Results for crystals of space group I4/mmm: volumes per atom

Using UPET 0.3.1 at the PET-OMat-S level, we calculated the volumes per atom of 12 crystals of space group I4/mmm. The values are listed below. The mean atomic mass needs no calculation, since it follows from the formula alone.

| crystal | volume per atom (Å³) | mean atomic mass (u) |
|---|---|---|
| Li2PtH2 | 10.0 | 42.2 |
| Fe2Ni5Pd | 11.7 | 63.9 |
| Co3NiSi8 | 12.8 | 38.3 |
| Y2GaN3 | 13.5 | 48.3 |
| Ru8W | 14.1 | 110.3 |
| CaNi2P2 | 14.3 | 43.9 |
| Ti2TaNbAl4Ru8 | 14.5 | 80.4 |
| CaPd2P2 | 17.0 | 63.0 |
| CaPt2P2 | 17.3 | 98.4 |
| LaIr2Si2 | 17.7 | 115.9 |
| SrCo2Ge2 | 17.9 | 70.1 |
| Er2BiO2 | 20.0 | 115.1 |

The volume per atom ranges from 10.0 Å³ for Li2PtH2 to 20.0 Å³ for Er2BiO2. Crystals with a higher mean atomic mass tend to have a larger volume per atom as well, although the trend is not perfect. Fe2Ni5Pd and CaNi2P2 go against this tendency. The mean atomic mass is higher for Fe2Ni5Pd (63.9 u) than for CaNi2P2 (43.9 u), whereas the volume per atom of Fe2Ni5Pd, 11.7 Å³, is smaller than that of CaNi2P2, 14.3 Å³. Another pair that breaks the pattern is Ru8W and CaPd2P2. Although Ru8W has the higher mean atomic mass, at 110.3 u compared with 63.0 u, its volume per atom of 14.1 Å³ is smaller than that of CaPd2P2, which is 17.0 Å³. Averaged over the 3 crystals that contain nickel, the volume per atom is 12.9 Å³. The remaining crystals average 15.8 Å³.